Table of Debye temperature, elastic constant C12, elastic constant C44 and formation energy: crystals of space group P6_3/mmc

Calculated values of Debye temperature, elastic constant C12, elastic constant C44 and formation energy follow for 10 crystals of space group P6_3/mmc. Method: PBEsol. Program: unnamed code.

| crystal | elastic Debye temperature (K) | C12 (GPa) | C44 (GPa) | formation energy (eV/atom) |
|---|---|---|---|---|
| LiTi2 | 369 | 53.75 | 24 | 0.42 |
| Al2GeC | 577 | 91.22 | 39 | −0.05 |
| SrCuN | 385 | 76.86 | 51 | −0.15 |
| ThHg2 | 188 | 90.89 | 47 | −0.39 |
| GaInS3 | 300 | 81.66 | 37 | −0.53 |
| Zr2AlC | 542 | 67.32 | 94 | −0.72 |
| Zr2InC | 444 | 68.90 | 80 | −0.79 |
| SrRhAs | 258 | 110.12 | 29 | −0.79 |
| Ti3SiC2 | 826 | 94.58 | 167 | −0.93 |
| ZrHfN2 | 613 | 136.83 | 191 | −1.94 |

The elastic constant C44 and the Debye temperature broadly rise together in this table. ThHg2 goes against this. Its elastic constant C44 is higher than that of LiTi2 (47 GPa against 24 GPa), yet its Debye temperature is lower (188 K against 369 K). A further exception is SrCuN against Al2GeC. Its elastic constant C44 is higher, 51 GPa to 39 GPa, but its Debye temperature, 385 K, is lower than the 577 K of Al2GeC. Among the crystals, the 4 that contain carbon average 597 K in Debye temperature. The others average 352 K.